This table holds calculated values, not measured ones: the lattice parameters a of 13 crystals of space group P3m1 that contain carbon, obtained with r2SCAN+rVV10 in VASP. Unlike the other columns, the mean atomic mass follows from the formula alone.

| crystal | mean atomic mass (u) | a (Å) |
|---|---|---|
| Zr3Ge2Pb3C4 | 90.71 | 3.63 |
| Ge3Sn2Pb4C3 | 110.01 | 3.61 |
| Si4Ge5Pb2C | 75.16 | 3.45 |
| Sn3C | 92.04 | 3.44 |
| TaSnPbC | 129.72 | 3.35 |
| Zr2Ge2SnC | 76.40 | 3.31 |
| Si4GePb2C5 | 54.95 | 3.19 |
| Ge2SnC | 69.00 | 3.18 |
| Si4GeSn2C5 | 40.20 | 3.16 |
| Si3SnPbC3 | 55.77 | 3.12 |
| Si3GeC2 | 30.15 | 3.02 |
| Si2SnC3 | 35.15 | 2.88 |
| Si2GeC3 | 27.47 | 2.81 |

Of all the crystals here, Zr3Ge2Pb3C4 has the largest lattice parameter a (3.63 Å), while Si2GeC3 has the smallest (2.81 Å). A larger lattice parameter a usually goes with a higher mean atomic mass here. The tendency does not hold for Zr3Ge2Pb3C4 and TaSnPbC. The lattice parameter a of Zr3Ge2Pb3C4 is 3.63 Å and that of TaSnPbC is 3.35 Å, but the mean atomic mass of Zr3Ge2Pb3C4, 90.71 u, is lower than the 129.72 u of TaSnPbC. The 7 crystals that contain silicon have a mean lattice parameter a of 3.09 Å, the others one of 3.42 Å.